## Calculated lattice parameter a and band gap for crystals with the rock-salt structure

What follows is a table of 6 crystals with the rock-salt structure. The lattice parameter a and band gap in it were calculated at the HSE06 level with VASP 6.6.1.

<table>
<tr><th>crystal</th><th>a (Å)</th><th>band gap (eV)</th></tr>
<tr><td>HgTe</td><td>6.0730</td><td>0.000</td></tr>
<tr><td>YN</td><td>4.8773</td><td>1.091</td></tr>
<tr><td>LaN</td><td>5.2833</td><td>0.748</td></tr>
<tr><td>ScN</td><td>4.4977</td><td>0.898</td></tr>
<tr><td>YS</td><td>5.4974</td><td>0.000</td></tr>
<tr><td>CdO</td><td>4.7220</td><td>0.868</td></tr>
</table>

Along ScN 0.898 eV, YN 1.091 eV, LaN 0.748 eV, where only one element changes down a group, the band gap is not monotonic. There is a general tendency for the band gap to be smaller when the lattice parameter a is larger, but it is a tendency, not a strict rule. For YN and ScN, the lattice parameter a is 4.8773 Å and 4.4977 Å, and the band gap is 1.091 eV and 0.898 eV. Here the crystal with the larger lattice parameter a has the larger band gap, against the tendency.